The table lists the density and mean nearest-neighbour distance of 10 crystals that contain cadmium, calculated with PET-OMat-S in UPET 0.3.1. The mean atomic mass needed no calculation beyond the formula.

| crystal | density (g/cm³) | mean atomic mass (u) | mean nearest-neighbour distance (Å) |
|---|---|---|---|
| CdTe (rock salt) | 6.9 | 120 | 3.07 |
| Cd5Hg3Te8 (Pm) | 6.2 | 137 | 2.87 |
| Y2MgCdNi (Cmmm) | 5.3 | 75 | 2.84 |
| Cd3Se2S (I4/mmm) | 6.4 | 88 | 2.77 |
| CdHg3As8 (C222) | 6.6 | 109 | 2.58 |
| Zn3CdTeS3 (R3m) | 4.6 | 67 | 2.43 |
| ZnAlCdAgS4 (I-4) | 4.1 | 55 | 2.36 |
| Mg4Cd3O7 (Imm2) | 4.6 | 39 | 2.05 |
| CdCu2O3 (I-4m2) | 6.3 | 48 | 2.02 |
| AlInCdO4 (R3m) | 5.9 | 45 | 2.02 |

Cd5Hg3Te8 (2.87 Å) and Y2MgCdNi (2.84 Å) were close in mean nearest-neighbour distance but far apart in mean atomic mass, at 137 u and 75 u. As a tendency, crystals with a larger mean nearest-neighbour distance also showed a higher mean atomic mass. This did not hold for Y2MgCdNi and CdHg3As8. Y2MgCdNi had a larger mean nearest-neighbour distance (2.84 Å, against 2.58 Å for CdHg3As8), and yet its mean atomic mass was lower: 75 u against 109 u.